Here you will find 10 selenium-doped crystals that contain sulfur with their distance to the site's neighbours and substitution energy, each value calculated using PBEsol as implemented in the unnamed plane-wave code.

| crystal | crystal structure | defect | mean distance to neighbours (Å) | substitution energy (eV) |
|---|---|---|---|---|
| Ag2HgGeTe3S | Cm | Se-doped, cell of 32 atoms | 2.51 | 0.10 |
| In2FeS4 | spinel | Se-doped, cell of 28 atoms | 2.39 | 0.31 |
| TiS2 | Fd-3m | Se-doped, cell of 48 atoms | 2.54 | 0.35 |
| ZnAg2SiS4 | Pc | Se-doped, cell of 32 atoms | 2.49 | 0.37 |
| Ta3NbS8 | – | Se-doped, sheet, cell of 36 atoms | 2.59 | 0.42 |
| Nb2W2MoS10 | – | Se-doped, sheet, cell of 30 atoms | 2.56 | 0.42 |
| CuBS2 | I-42d | Se-doped, cell of 32 atoms | 2.06 | 0.69 |
| Zr2S | CdI2 type | Se-doped, cell of 27 atoms | 2.61 | 1.17 |
| Cu2ZnSnS4 | I-42m | Se-doped, cell of 32 atoms | 2.64 | 3.13 |
| ZnS | R3m | Se-doped, cell of 30 atoms | 2.62 | 3.43 |

The highest substitution energy in the table belongs to Se-doped ZnS, at 3.43 eV. At the other end, Se-doped Ag2HgGeTe3S has the lowest substitution energy, at 0.10 eV. As a rough rule in this set, the higher the substitution energy, the larger the distance to the site's neighbours, with some pairs breaking the pattern.

There are exceptions, Se-doped CuBS2 among them. Its substitution energy (0.69 eV) is higher than that of Se-doped TiS2 (0.35 eV), while its distance to the site's neighbours (2.06 Å) is smaller than that of Se-doped TiS2 (2.54 Å). For the 3 entries that contain zinc, the substitution energy averages 2.31 eV. For all other entries the average is 0.49 eV.

All defects here carry no charge. Their energies refer to atoms exchanged with the pure elements.